Minimum direct gaps: results for crystals that contain lanthanum

Below are 6 crystals that contain lanthanum with their minimum direct gaps. We computed them with revPBE, using GPAW 26.7.0. All crystal structures had been relaxed with r2SCAN before these calculations. The mean atomic mass is not a calculated result. It follows from the formula.

| crystal | structure | mean atomic mass (u) | minimum direct gap (eV) |
|---|---|---|---|
| NaLaTi2O6 | P4/mmm | 35 | 2.245 |
| NaLaZr2O6 | P4/mmm | 44 | 3.397 |
| KLaZr2O6 | Pmm2 | 46 | 3.503 |
| KLaHfTiO6 | F-43m | 50 | 2.459 |
| NaLaHf2O6 | P4/mmm | 61 | 3.747 |
| LaHf2TaO8 | I-4 | 67 | 4.049 |

Of all crystals here, LaHf2TaO8 has the largest minimum direct gap (4.049 eV) and NaLaTi2O6 the smallest minimum direct gap (2.245 eV). Crystals with a higher mean atomic mass mostly have a larger minimum direct gap as well. Compare KLaHfTiO6 and NaLaZr2O6. KLaHfTiO6 has a higher mean atomic mass (50 u, against 44 u for NaLaZr2O6), but a smaller minimum direct gap (2.459 eV, against 3.397 eV). Down the group, the minimum direct gap rises at each step: NaLaTi2O6 2.245 eV, NaLaZr2O6 3.397 eV, NaLaHf2O6 3.747 eV.